Crystals of space group I4_1/amd: basal-plane phonon-limited resistivity at 300 K, elastic constant C33 and formation energy

Below, 7 crystals of space group I4_1/amd are listed together with their basal-plane phonon-limited resistivity at 300 K, elastic constant C33 and formation energy. All values were computed in the unnamed plane-wave code with PBEsol.

```
crystal  basal-plane phonon-limited resistivity at 300 K (μΩ cm)  C33 (GPa)  formation energy (eV/atom)
Sc2N                                                        87.1      166.4                      -1.356
ZrTiC2                                                      21.2      517.0                      -0.848
HfTiC2                                                      18.1      536.1                      -0.909
MoB2                                                        20.9      537.5                      -0.351
HfNbC2                                                      18.4      627.3                      -0.834
TiNbC2                                                      14.3      648.2                      -0.820
TaB2                                                         8.1      653.8                      -0.705
```

Basal-plane phonon-limited resistivity at 300 K and elastic constant C33 are negatively correlated in this set: crystals whose basal-plane phonon-limited resistivity at 300 K is higher mostly have a lower elastic constant C33. This does not apply to every pair. MoB2 has a higher basal-plane phonon-limited resistivity at 300 K than HfTiC2 (20.9 μΩ cm and 18.1 μΩ cm) and nevertheless a higher elastic constant C33 (537.5 GPa and 536.1 GPa).